Volume per atom and density across a set of crystals of space group P3m1

We calculated the volume per atom and density of 15 crystals of space group P3m1 with PW91, running the calculations in GPAW. The table gathers the results. Note the difference in origin: the mean atomic mass follows from the formula, not from the calculations.

```
crystal    volume per atom (Å³)  density (g/cm³)  mean atomic mass (u)
AlBPN                      11.6              3.0                 20.69
GaAlP2                     21.1              3.1                 39.66
Al2GaInP4                  22.2              3.4                 45.30
GaBP2                      16.3              3.6                 35.62
Mn2SeS                     24.1              3.8                 55.23
GaAlAs2                    23.7              4.3                 61.64
ZnCd3S4                    24.4              4.5                 66.36
Ga4As3P                    23.2              4.8                 66.83
AlGa2Sb3                   29.9              4.9                 88.62
GaBAs2                     18.7              5.1                 57.59
GaInAs2                    26.6              5.2                 83.60
ZnCd3Se4                   28.0              5.3                 89.81
Ni2SeS                     17.5              5.4                 57.10
ZnCd3Te4                   34.1              5.6                114.13
Hg4TeSeS2                  30.3              7.4                134.13
```

A crystal with a higher mean atomic mass will, more often than not, also have a larger volume per atom. Not every pair follows this rule. Ga4As3P has a higher mean atomic mass than Mn2SeS (66.83 u against 55.23 u), yet its volume per atom is smaller: 23.2 Å³ against 24.1 Å³. GaBAs2 and Al2GaInP4 break the trend as well: GaBAs2 has the higher mean atomic mass (57.59 u against 45.30 u), yet its volume per atom of 18.7 Å³ is smaller than the 22.2 Å³ of Al2GaInP4. Splitting the table helps here. Crystals that contain boron, 3 in all, average 15.5 Å³ in volume per atom, and the rest average 25.4 Å³. In ZnCd3S4 24.4 Å³, ZnCd3Se4 28.0 Å³, ZnCd3Te4 34.1 Å³, a single element is replaced by the next one down its group each time, and the volume per atom goes up with each replacement. Scanning the volume per atom column, you will find the largest value for ZnCd3Te4, at 34.1 Å³, and the smallest for AlBPN, at 11.6 Å³.

Calculations like these do not tell us whether all of these crystals can actually be made. Some of them exist only on paper.